# Results for crystals of space group Pmmm: quasiparticle mass enhancements

Using w2dynamics with PBEsol+DMFT, we computed quasiparticle mass enhancements for 6 crystals of space group Pmmm. The values follow. These calculations use structures relaxed with PBEsol. The DMFT results are for the paramagnetic state at 600 K. The column of mean atomic mass needs no calculation, since the formula fixes it.

```
crystal	mean atomic mass (u)	mass enhancement
CoPdPtRu	115.38	1.9
AlNiCuIr	85.36	1.2
Co2PdPt	104.84	4.3
AlCoNiIr	84.21	1.8
Co3Ni2IrRu2	86.07	1.9
Al3Co4Ge	48.66	1.5
```

- Where the mean atomic mass is higher, the quasiparticle mass enhancement is usually larger too.
- An exception: CoPdPtRu has the higher mean atomic mass (115.38 u against 104.84 u for Co2PdPt) but a smaller quasiparticle mass enhancement (1.9 against 4.3).
- Of all entries, Co2PdPt has the largest quasiparticle mass enhancement, at 4.3, and AlNiCuIr the smallest, at 1.2.